Here we have 8 crystals that contain silicon. For each one the table gives the Fermi velocity, elastic constant C44 and longitudinal speed of sound. These are calculated values, from PBEsol runs in the unnamed code.

| crystal | structure | mean Fermi velocity (×10⁵ m/s) | C44 (GPa) | longitudinal speed of sound (km/s) |
|---|---|---|---|---|
| AuSi | NiAs type | 8.6 | 12.9 | 3.79 |
| SiSn | R-3m | 4.5 | 22.9 | 4.20 |
| PdSiGe | I-4m2 | 7.4 | 5.5 | 4.31 |
| TaSiGe2 | R-3m | 6.0 | 121.2 | 4.60 |
| Ir3Si | Cu3Au type | 3.0 | 187.6 | 5.37 |
| ZrHfSiB | P4/mmm | 6.8 | 41.3 | 5.54 |
| NiMoSi | half-Heusler | 2.1 | 46.2 | 6.01 |
| WMoSiC | P3m1 | 4.5 | 224.5 | 6.92 |

The elastic constant C44 and the longitudinal speed of sound tend to rise together in this table. A crystal with a higher elastic constant C44 will most often have a higher longitudinal speed of sound. A few may break the pattern. The trend does not hold for every pair. Compare TaSiGe2 with ZrHfSiB. The elastic constant C44 of TaSiGe2 is 121.2 GPa, that of ZrHfSiB is 41.3 GPa. But the longitudinal speed of sound of TaSiGe2 is lower, at 4.60 km/s against 5.54 km/s. Start with the extremes. WMoSiC has the highest longitudinal speed of sound in the table, at 6.92 km/s. AuSi has the lowest, at 3.79 km/s.